## Volume per atom and formation energy of crystals of space group I-4m2

Below are 12 crystals of space group I-4m2 with their volume per atom and formation energy, all computed with SevenNet-l3i5 using SevenNet.

| crystal | volume per atom (Å³) | formation energy (eV/atom) |
|---|---|---|
| ZnCd2Se2S | 26.53 | -0.6581 |
| Ga3SbAs2 | 25.63 | -0.2591 |
| AgSbTeSe | 26.42 | -0.0624 |
| ZrTiSi2O8 | 10.67 | -2.9154 |
| LaAgSO | 20.49 | -1.5306 |
| GeSb2Te4 | 32.42 | -0.0356 |
| Zr2SiPbO8 | 12.91 | -2.4355 |
| SiGe5 | 23.10 | 0.0024 |
| BaCoCuAs2 | 20.61 | -0.5323 |
| Sc2AlGa2N5 | 12.70 | -1.0730 |
| YGeSbS4 | 23.39 | -0.8180 |
| BaCuRuAs2 | 21.15 | -0.5929 |

The highest formation energy belongs to SiGe5, at 0.0024 eV/atom, and the lowest formation energy to ZrTiSi2O8, at -2.9154 eV/atom. In this table, a larger volume per atom usually comes with a higher formation energy. The tendency fails for ZnCd2Se2S compared with SiGe5. Its volume per atom is larger (26.53 Å³ against 23.10 Å³), but its formation energy is lower (-0.6581 eV/atom against 0.0024 eV/atom). The 3 crystals that contain oxygen have a mean formation energy of -2.2938 eV/atom, the others one of -0.4477 eV/atom.